Here are 7 point defects in crystals that contain phosphorus with their maximum atomic spin moment and gap between filled and empty levels. The values come from PBEsol+D3 calculations run in SIESTA. The atomic positions and cells were relaxed with r2SCAN first, and the calculations here were run on those structures.

```
crystal	crystal structure	defect	max. spin moment of an atom (μB)	gap between filled and empty levels (eV)
BPO4	I-4	P vacancy, cell of 29 atoms	0.22	0.000
Sr3P2O8	R-3m	P vacancy, cell of 51 atoms	0.26	0.862
Mg2InPN4	Pmn2_1	Ge-doped, cell of 64 atoms	0.28	0.000
AlIn2As2P	Imm2	In vacancy, cell of 29 atoms	0.33	0.000
SiP	–	Si-on-P antisite (site 1 of 3), sheet, cell of 36 atoms	0.58	0.547
CsSbP2O8	P-3	P vacancy, cell of 35 atoms	0.58	1.031
MgSiP2O8	Amm2	P vacancy (site 2 of 2), cell of 23 atoms	0.78	0.000
```

In this set, knowing the maximum atomic spin moment doesn't tell you much about the gap between filled and empty levels. Of all the crystals listed, the P vacancy in MgSiP2O8 has the largest maximum atomic spin moment and the P vacancy in BPO4 the smallest maximum atomic spin moment: 0.78 μB and 0.22 μB, respectively.